This entry records substitution energy and change in volume per atom of 10 germanium-doped crystals. The values were calculated with PET-OMat-S, using UPET.

```
crystal      crystal structure                                                                defect  substitution energy (eV)  change in volume (%)
Al6Co3NiRu2               Pmmm                                            Ge-doped, cell of 24 atoms                      0.81                 0.215
AlAs                     I-4m2     Ge-doped, −1% biaxial strain in the (001) plane, cell of 54 atoms                      1.56                 0.303
Ta2AlC                P6_3/mmc                                            Ge-doped, cell of 32 atoms                      0.23                -0.222
Ga2Ag2TeS3                  C2                                            Ge-doped, cell of 32 atoms                      1.49                 0.597
Cu2Sb                   P4/nmm                                            Ge-doped, cell of 24 atoms                      0.24                -1.778
Fe8Co3Ni                 Pm-3m                                            Ge-doped, cell of 24 atoms                     -1.35                -0.348
Na3SbO4                  P-43n                                            Ge-doped, cell of 32 atoms                      0.61                -1.257
Al3BiO6                     R3                                            Ge-doped, cell of 40 atoms                      0.41                -1.720
Al2AsP                    P3m1  Ge-doped, +1.2% biaxial strain in the (0001) plane, cell of 36 atoms                      1.80                 0.606
HgSiN2                     R3m                                            Ge-doped, cell of 28 atoms                      1.61                 1.668
```

In most pairs of crystals, the one with the higher substitution energy also had the larger change in volume per atom. The comparison of Ge-doped Cu2Sb with Ge-doped Fe8Co3Ni ran the other way. With 0.24 eV against -1.35 eV, Ge-doped Cu2Sb had the higher substitution energy, yet its change in volume per atom of -1.778 % was smaller than the -0.348 % of Ge-doped Fe8Co3Ni. In substitution energy, the table spanned -1.35 eV (Ge-doped Fe8Co3Ni) to 1.80 eV (Ge-doped Al2AsP).